Using SIESTA with vdW-DF-cx, we computed the electron affinity and mean nearest-neighbour distance of 7 sheets that contain tellurium. The table summarizes the results.

| crystal | form | electron affinity (eV) | mean nearest-neighbour distance (Å) |
|---|---|---|---|
| GeBi2Te4 | single layer | 4.13 | 3.04 |
| GeSnSb4Te8 | single layer | 4.12 | 3.03 |
| MnBi2Te4 | 2 layers | 4.05 | 3.00 |
| Bi2TeSe2 | single layer | 4.79 | 2.96 |
| InTe | single layer | 3.76 | 2.83 |
| MoTe2 | 2 layers | 3.94 | 2.74 |
| GaTe | single layer | 3.67 | 2.58 |

Crystals with a larger mean nearest-neighbour distance tend to have a larger electron affinity as well. Despite a mean nearest-neighbour distance of 3.03 Å, larger than the 2.96 Å of Bi2TeSe2, GeSnSb4Te8 has an electron affinity of 4.12 eV, which is smaller than the 4.79 eV of Bi2TeSe2. Mean electron affinity: 4.32 eV for the 3 crystals that contain bismuth, 3.87 eV for the others.